The table lists band gap and effective electron mass for 10 crystals that contain chlorine, calculated with PBE in PySCF 2.15.1. Before the calculations, each structure was relaxed with PBEsol. The mean atomic mass column follows directly from each formula and was not calculated.

```
crystal              band gap (eV)  mean atomic mass (u)  electron mass (mₑ)
CsRbPtCl6 (F-43m)             1.90                 69.57                 0.8
La2Br5Cl (Pm)                 3.70                 89.10                 1.1
La2BrCl5 (Pm)                 4.26                 66.87                 1.2
CsAg2ICl2 (P2_1/m)            2.30                 91.08                 0.4
Ca3PCl3 (Pm-3m)               1.83                 36.79                 0.4
CaCl2 (Pnnm)                  5.40                 36.99                 0.9
Cs2Pb2Br3Cl3 (R-3m)           1.57                102.63                 0.2
Cs2Ag4IBrCl4 (Pm)             2.20                 87.16                 0.5
Tl3Br2Cl (P-6m2)              1.84                134.73                 0.2
LaYCl6 (P-6)                  4.25                 55.06                 1.3
```

CaCl2 has the largest band gap in the table, 5.40 eV. The smallest band gap, 1.57 eV, belongs to Cs2Pb2Br3Cl3. Where the effective electron mass is larger, the band gap is mostly larger as well. Against this tendency, CsRbPtCl6 has a larger effective electron mass than CsAg2ICl2 (0.8 mₑ against 0.4 mₑ) and still a smaller band gap (1.90 eV against 2.30 eV). Likewise, LaYCl6 combines a larger effective electron mass than CaCl2 (1.3 mₑ versus 0.9 mₑ) with a smaller band gap (4.25 eV versus 5.40 eV). Separating the 3 crystals that contain lanthanum gives a mean band gap of 4.07 eV for them and 2.43 eV for the rest. The band gaps here come from PBE, which usually gives smaller values than measurement.